### Table of mean nearest-neighbour distance and density: crystals of space group R-3m

Calculated values of mean nearest-neighbour distance and density follow for 15 crystals of space group R-3m. Method: vdW-DF-cx. Program: SIESTA 5.4.2. The column of mean atomic mass needs no calculation, only the formula.

```
crystal  mean nearest-neighbour distance (Å)  mean atomic mass (u)  density (g/cm³)
La2TeI2                                3.201                 131.8              5.8
CoPt                                   2.618                 127.0             16.0
TaS2                                   2.469                  81.7              7.2
AlCuO2                                 1.881                  30.6              5.1
Pb2TeSe                                3.127                 155.2              8.2
CoRuSi4                                2.323                  45.4              5.4
AlNiCu2                                2.517                  53.2              7.3
Cd2I3Cl                                2.874                 106.8              5.3
NiRuSi4                                2.368                  45.4              5.3
CoCuO2                                 1.870                  38.6              6.6
K2Pb3Bi                                3.500                 151.5              7.1
PdBrCl                                 2.577                  73.9              5.7
PdCl2                                  2.511                  59.1              4.9
CdCl2                                  2.650                  61.1              4.1
Hf3NbN4                                2.238                  85.6             12.5
```

As a rule, though with exceptions, a crystal with a larger mean nearest-neighbour distance here also has a higher mean atomic mass. Not every pair follows the tendency. AlNiCu2 has a larger mean nearest-neighbour distance than Hf3NbN4 (2.517 Å and 2.238 Å), but its mean atomic mass is lower (53.2 u and 85.6 u). K2Pb3Bi has the largest mean nearest-neighbour distance in the table, at 3.500 Å, and CoCuO2 the smallest, at 1.870 Å. CoPt and PdBrCl have nearly the same mean nearest-neighbour distance (2.618 Å and 2.577 Å) but clearly different mean atomic mass: 127.0 u against 73.9 u.